This brief records the Young's modulus, elastic constant C44 and elastic constant C11 calculated for 16 crystals of space group R3. All values came from PET-OMat-S+D3(BJ) calculations run in UPET.

```
crystal        Young's modulus (GPa)  C44 (GPa)  C11 (GPa)
TiPbBr6                         16.0       6.51       23.9
TiPbCl6                         15.2       6.50       25.7
LuScCl6                         20.1       4.78       38.1
AlGa4InSb6                      64.6      21.37       83.8
In8As7P                         65.9      25.99       88.6
Sr2CaGa3Sn3H3                   76.8      33.45      108.5
Zr3Ge3N8                       124.6      55.33      118.5
Hf3SeS5                         62.9      10.84      138.5
Sr2CaGa3Si3H3                  110.8      48.27      151.3
Li7VO6                         152.3      78.94      178.8
Ge3Sn3N8                       137.9      49.05      201.2
Li2WSnO6                       208.6      88.76      239.7
LaFe2BiO6                      174.3      65.95      257.9
Li2TaSbO6                      261.8     133.31      267.9
VAl3O6                         305.3     113.70      412.4
Si3Ge3N8                       307.5     107.31      414.1
```

A higher elastic constant C44 tended to go with a higher Young's modulus. Against this, Li2TaSbO6 had a higher elastic constant C44 than Si3Ge3N8 (133.31 GPa and 107.31 GPa), while its Young's modulus was lower (261.8 GPa and 307.5 GPa). Averaged over the 5 crystals that contain oxygen, the elastic constant C44 was 96.13 GPa, against 33.58 GPa for the rest. Li2TaSbO6 had the highest elastic constant C44, at 133.31 GPa, and LuScCl6 the lowest, at 4.78 GPa.

Calculations of this kind left open whether all these crystals can be made. Several of them are known only as computed structures.